For this report, 10 tungsten-doped crystals were studied. Their distance to the site's neighbours and change in volume per atom, as calculated with PET-MAD-S 1.6 in UPET, are shown in the table.

```
crystal    crystal structure                     defect  mean distance to neighbours (Å)  change in volume (%)
TaNb2C3                P-3m1  W-doped, cell of 24 atoms                           2.2095                 -0.83
Ti3Nb2CN4                 Cm  W-doped, cell of 30 atoms                           2.1834                 -0.68
NbN                  WC type  W-doped, cell of 36 atoms                           2.1964                 -0.64
TiTaNbC3                I4mm  W-doped, cell of 30 atoms                           2.2003                 -0.52
Ti3Al               P6_3/mmc  W-doped, cell of 24 atoms                           2.8510                 -0.50
Hf2Ti3CN4               R-3m  W-doped, cell of 40 atoms                           2.1720                 -0.10
MoP                  WC type  W-doped, cell of 36 atoms                           2.4519                  0.06
Cu3AsSe4               I-42m  W-doped, cell of 32 atoms                           2.3697                  0.21
Ba2LiOsO6              Fm-3m  W-doped, cell of 40 atoms                           1.9282                  0.71
VIr                   P4/mmm  W-doped, cell of 32 atoms                           2.7110                  0.78
```

The distance to the site's neighbours and the change in volume per atom do not seem to be related in any clear way for these crystals.